MACE 0.3.16 was used to compute the change in volume per atom and distance to the site's neighbours of 11 antimony-doped crystals that contain sulfur with MACE-MPA-0+D3(BJ). The table collects the results.

| crystal | crystal structure | defect | change in volume (%) | mean distance to neighbours (Å) |
|---|---|---|---|---|
| MoSeS | P-6m2 | Sb-doped, cell of 24 atoms | 3.2 | 2.5518 |
| GeSnS4 | P3m1 | Sb-doped, cell of 24 atoms | −0.1 | 2.5564 |
| PtS2 | CdI2 type | Sb-doped, cell of 27 atoms | 2.7 | 2.6299 |
| Zn3CdS4 | P3m1 | Sb-doped, cell of 32 atoms | 0.8 | 2.6301 |
| GaInSeS | R3m | Sb-doped, cell of 28 atoms | 0.3 | 2.6316 |
| PtSnSe2S2 | P3m1 | Sb-doped, cell of 24 atoms | 0.0 | 2.6488 |
| HfS2 | CdI2 type | Sb-doped, +3% biaxial strain in the (0001) plane, cell of 27 atoms | −0.1 | 2.6659 |
| WMoSeS3 | P3m1 | Sb-doped, cell of 24 atoms | 1.4 | 2.7299 |
| WSeS | P-6m2 | Sb-doped, cell of 36 atoms | 1.4 | 2.7362 |
| MoS2 | R3m | Sb-doped, cell of 48 atoms | 1.0 | 2.7557 |
| InS | R3m | Sb-doped, cell of 28 atoms | 1.9 | 2.7671 |

- Sb-doped PtS2 and Sb-doped Zn3CdS4 nearly match in distance to the site's neighbours (2.6299 Å and 2.6301 Å). Their change in volume per atom values, 2.7 % and 0.8 %, are far apart.
- There is no obvious pattern between the distance to the site's neighbours and the change in volume per atom in these data.
- 3 crystals in the table contain molybdenum. Their mean change in volume per atom is 1.9 %. For the rest, it is 0.9 %.